For 6 films that contain antimony, the electron affinity, ionisation energy and minimum direct gap were calculated with PBEsol+D3 using GPAW 26.7.0, and the results are collected in the table below. Structural relaxation was carried out separately, using PBE, before the properties were calculated.

\begin{tabular}{lrrrrr}
\hline
crystal & crystal structure & film & electron affinity (eV) & ionisation energy (eV) & minimum direct gap (eV) \\
\hline
Ga3Sb2P(100) & I-4m2 & 8.5 Å & 4.276 & 4.61 & 0.33 \\
In3Sb2As(100) & Imm2 & 9.2 Å & 3.830 & 4.61 & 0.78 \\
Al5Ga5Sb4As6(11-20) & – & 10 Å, Sb at the surface & 4.321 & 4.67 & 0.56 \\
Sb4Te3Se3(010) & C2/m & 8.3 Å & 3.849 & 4.76 & 1.04 \\
Al3Ga3Sb3As2P(10-10) & P31m & 12.5 Å & 4.149 & 4.77 & 1.12 \\
GaInSbAs(11-20) & R3m & 4.4 Å & 3.637 & 4.98 & 1.52 \\
\hline
\end{tabular}

On the whole, the ionisation energy tends to rise with the minimum direct gap. Compare In3Sb2As(100) with Al5Ga5Sb4As6(11-20): the former has the larger minimum direct gap, at 0.78 eV against 0.56 eV, but its ionisation energy of 4.61 eV is lower than the 4.67 eV of Al5Ga5Sb4As6(11-20).